### Calculated defect formation energy and gap between filled and empty levels for point defects in crystals that contain sulfur

Quantum ESPRESSO was used with PBEsol to calculate defect formation energy and gap between filled and empty levels. The calculations cover 13 point defects in crystals that contain sulfur. The table below gives the results.

```
crystal,crystal structure,defect,defect formation energy (eV),gap between filled and empty levels (eV)
CaSO4,Pmn2_1,"S vacancy, cell of 23 atoms",13.861,1.371
WS2,–,"W vacancy, sheet, cell of 35 atoms",7.056,0.207
HfS2,–,"S-on-Hf antisite, sheet, cell of 36 atoms",6.541,1.140
Sr2SnS4,Ama2,"Sr vacancy (7-fold site), cell of 27 atoms",6.077,1.536
Sc2CS,R3m,"Sc vacancy (13-fold site), cell of 27 atoms",5.576,0.053
CdZnS2,R3m,"Cd interstitial, cell of 29 atoms",2.708,0.698
TiCdSb2S6,R3,"Sb vacancy (site 1 of 2), cell of 29 atoms",2.508,0.000
Zr2SiGeS2,P-4m2,"Ge vacancy, cell of 23 atoms",2.142,0.000
ZnCdC4S4N4,I-4,"C vacancy, cell of 27 atoms",1.852,0.627
K2S,antifluorite,"Li interstitial, cell of 25 atoms",1.215,0.000
Zn3Cd3Te4S2,P3m1,"S interstitial, cell of 37 atoms",0.977,0.031
Cd4TeSe2S,Pm,"Te-on-Se antisite (site 2 of 2), −1% biaxial strain in the (001) plane, cell of 32 atoms",0.541,0.188
Pb5SeS4,R-3m,"Li interstitial, cell of 31 atoms",-0.274,0.000
```

Crystals with a higher defect formation energy mostly have a larger gap between filled and empty levels as well. The Sb vacancy in TiCdSb2S6 and the Te-on-Se antisite in Cd4TeSe2S are an example of an exception. Although the defect formation energy of the Sb vacancy in TiCdSb2S6 is higher, at 2.508 eV against 0.541 eV, its gap between filled and empty levels is smaller, at 0.000 eV against 0.188 eV. A further exception concerns the Sc vacancy in Sc2CS and the C vacancy in ZnCdC4S4N4. Of the two, the Sc vacancy in Sc2CS has the higher defect formation energy: 5.576 eV compared with 1.852 eV. Yet the gap between filled and empty levels of the Sc vacancy in Sc2CS is smaller than that of the C vacancy in ZnCdC4S4N4: 0.053 eV compared with 0.627 eV. The workflow treats the defects as neutral. The reference for exchanged atoms is the pure elements.